### Minimum direct gap, density and volume per atom of crystals that contain indium

We calculated the minimum direct gap, density and volume per atom of 9 crystals that contain indium with r2SCAN, using VASP. The results are collected in the table.

```json
[
  {"crystal": "Sc3Ga2InN6", "structure": "C2", "minimum direct gap (eV)": 2.17, "density (g/cm³)": 5.938, "volume per atom (Å³)": 11.0},
  {"crystal": "Al5InN6", "structure": "P3m1", "minimum direct gap (eV)": 1.86, "density (g/cm³)": 4.124, "volume per atom (Å³)": 11.2},
  {"crystal": "Al3Ga2InN6", "structure": "Cm", "minimum direct gap (eV)": 2.47, "density (g/cm³)": 5.034, "volume per atom (Å³)": 11.5},
  {"crystal": "LaMgInO4", "structure": "I4mm", "minimum direct gap (eV)": 2.21, "density (g/cm³)": 6.426, "volume per atom (Å³)": 12.6},
  {"crystal": "YScIn2N4", "structure": "Cm", "minimum direct gap (eV)": 1.72, "density (g/cm³)": 6.757, "volume per atom (Å³)": 12.9},
  {"crystal": "YScIn2N4", "structure": "I-4m2", "minimum direct gap (eV)": 1.70, "density (g/cm³)": 6.731, "volume per atom (Å³)": 12.9},
  {"crystal": "In2B3As5", "structure": "Imm2", "minimum direct gap (eV)": 0.47, "density (g/cm³)": 5.651, "volume per atom (Å³)": 18.7},
  {"crystal": "In4B2Sb3As3", "structure": "C2", "minimum direct gap (eV)": 0.28, "density (g/cm³)": 5.868, "volume per atom (Å³)": 25.3},
  {"crystal": "AlInSbAs", "structure": "Pm", "minimum direct gap (eV)": 0.44, "density (g/cm³)": 4.879, "volume per atom (Å³)": 28.8}
]
```

Crystals with a larger minimum direct gap mostly had a smaller volume per atom, though not in every case. An exception to this was found in Al3Ga2InN6 compared with Sc3Ga2InN6: 2.47 eV against 2.17 eV for the minimum direct gap, which is larger for Al3Ga2InN6, but 11.5 Å³ against 11.0 Å³ for the volume per atom, which is larger for Al3Ga2InN6. The volume per atom was largest for AlInSbAs (28.8 Å³) and smallest for Sc3Ga2InN6 (11.0 Å³).